The linear thermal expansion coefficient at 300 K, Grüneisen parameter and density of 8 crystals that contain silicon were computed with UPET 0.3.1, using PET-OMAD-S, and are shown in the following table.

```
crystal  structure  linear thermal expansion at 300 K (×10⁻⁶/K)  Grüneisen parameter at 300 K  density (g/cm³)
SrSi          Cmcm                                         16.8                         1.479             3.59
Si5Sn3       P-4m2                                          3.0                         0.394             4.12
SiGe3        P-4m2                                          4.3                         0.529             4.65
ZrSi          Pnma                                          8.9                         1.679             5.73
TiCoSi        Pnma                                          7.9                         1.493             5.91
SiGe2Pb      P-4m2                                          7.4                         0.816             6.09
PdSi          Pnma                                         10.7                         1.948             7.69
HfPdSi        Pnma                                          8.9                         1.843            10.98
```

There is a tendency for the Grüneisen parameter to be larger when the density is higher. The tendency does not hold for SiGe3 and SrSi. With 4.65 g/cm³ against 3.59 g/cm³, SiGe3 has the higher density, but with 0.529 against 1.479, its Grüneisen parameter is smaller. The density ranges from 3.59 g/cm³ for SrSi to 10.98 g/cm³ for HfPdSi.